This page collects calculated Debye temperature, shear modulus and mean nearest-neighbour distance for 6 crystals that contain cadmium. The calculations were carried out in MACE at the MACE-MPA-0+D3(BJ) level.

```
crystal	structure	elastic Debye temperature (K)	shear modulus (GPa)	mean nearest-neighbour distance (Å)
ZnCdHg2Te4	Pmm2	148	13.69	2.74
In2CdSeS3	P1	218	17.81	2.51
ZnCdSiO4	I2_12_12_1	325	25.60	1.78
Sc2Zn2CdO6	R3m	378	34.82	2.03
Zn2Cd2GeSnO8	Pmm2	397	48.46	2.01
Zn2Al2CdO6	R3m	422	41.71	1.96
```

A tendency can be seen for the shear modulus to be higher in crystals whose Debye temperature is higher. An exception is found for Zn2Al2CdO6 and Zn2Cd2GeSnO8: the Debye temperature of Zn2Al2CdO6 is higher (422 K against 397 K), yet its shear modulus is lower (41.71 GPa against 48.46 GPa). Of all crystals in the table, ZnCdHg2Te4 has the lowest Debye temperature (148 K) and Zn2Al2CdO6 the highest (422 K).